Densities of states near the Fermi level of crystals of space group P4/mmm

We calculated the densities of states near the Fermi level of 11 crystals of space group P4/mmm with TPSS, using VASP. The table collects the results. The geometries come from an earlier relaxation with r2SCAN, not from the method used for the values. The mean atomic mass is not a calculated result. It follows from the formula.

| crystal | mean atomic mass (u) | DOS within 0.2 eV of the Fermi level (states/eV per atom) |
|---|---|---|
| ScVPb2O6 | 60.63 | 0.06 |
| Sr2TiNbO6 | 41.20 | 0.19 |
| Ba2HfNbO6 | 64.21 | 0.23 |
| Ba2TaFeO6 | 60.74 | 0.23 |
| Sr2TaFeO6 | 50.80 | 0.25 |
| Ca2TaFeO6 | 41.29 | 0.28 |
| LuAl2InAs4 | 80.43 | 0.31 |
| Al4CuPt | 61.09 | 0.36 |
| ZrTi2NbN4 | 41.99 | 0.40 |
| Al4CoCu | 38.40 | 0.50 |
| Zr3Pd5 | 100.72 | 0.56 |

Sorting by density of states near the Fermi level does not bring the mean atomic mass into any clear order. The 6 crystals that contain oxygen have a mean density of states near the Fermi level of 0.21 states/eV per atom. The others average 0.43 states/eV per atom.

In Ca2TaFeO6 0.28 states/eV per atom, Sr2TaFeO6 0.25 states/eV per atom, Ba2TaFeO6 0.23 states/eV per atom, one element moves down its group and the density of states near the Fermi level decreases step by step. The density of states near the Fermi level ranges from 0.06 states/eV per atom for ScVPb2O6 up to 0.56 states/eV per atom for Zr3Pd5.